This entry collects the density of states near the Fermi level, mean nearest-neighbour distance and band gap of 20 crystals that contain scandium. The values are results of PBEsol calculations performed with VASP.

| crystal | structure | DOS within 0.2 eV of the Fermi level (states/eV per atom) | mean nearest-neighbour distance (Å) | band gap (eV) |
|---|---|---|---|---|
| YSc2N3 | I4/mmm | 0.0 | 2.215 | 0.00 |
| NaLi6Sc | R-3m | 0.8 | 2.973 | 0.00 |
| ScAlSiO | R-3m | 0.1 | 2.109 | 0.00 |
| CaMg4Sc | F-43m | 0.8 | 3.143 | 0.00 |
| NaScAl4 | Pm | 0.5 | 2.834 | 0.00 |
| ScTaP2 | P-3m1 | 0.3 | 2.527 | 0.00 |
| ScAu | CsCl type | 0.8 | 2.907 | 0.00 |
| ScNbSn4 | F222 | 0.4 | 2.909 | 0.00 |
| Sc3AlPb | Pm-3m | 0.5 | 2.738 | 0.00 |
| KScRu2O6 | P4/mmm | 0.6 | 2.059 | 0.00 |
| Sc2AlCo | P4/mmm | 0.5 | 2.746 | 0.00 |
| ScCu3 | I4/mmm | 0.5 | 2.660 | 0.00 |
| ScSi2 | Cmcm | 0.4 | 2.571 | 0.00 |
| ScI2 | fluorite | 1.8 | 3.129 | 0.00 |
| Sc2PBr | P4/mmm | 1.2 | 2.862 | 0.00 |
| ScAu2 | I4/mmm | 0.4 | 2.850 | 0.00 |
| ScNbC2 | R-3m | 0.2 | 2.236 | 0.00 |
| ScHf3N4 | Pm-3m | 0.3 | 2.240 | 0.00 |
| ScAgSi | P-62m | 0.2 | 2.642 | 0.00 |
| Sc2MnSO3 | P-6m2 | 0.3 | 2.096 | 0.00 |

Of the crystals in the table, CaMg4Sc has the largest mean nearest-neighbour distance, at 3.143 Å, and KScRu2O6 the smallest, at 2.059 Å. The density of states near the Fermi level generally increases with the mean nearest-neighbour distance. Where the mean nearest-neighbour distance is larger, the density of states near the Fermi level is for the most part higher too. An exception is found in ScAgSi and KScRu2O6. The mean nearest-neighbour distance of ScAgSi is larger (2.642 Å against 2.059 Å), but its density of states near the Fermi level, at 0.2 states/eV per atom, is lower than that of KScRu2O6, at 0.6 states/eV per atom. A similar mean nearest-neighbour distance, 2.862 Å for Sc2PBr and 2.850 Å for ScAu2, is accompanied here by a distinct difference in density of states near the Fermi level, 1.2 states/eV per atom as compared with 0.4 states/eV per atom.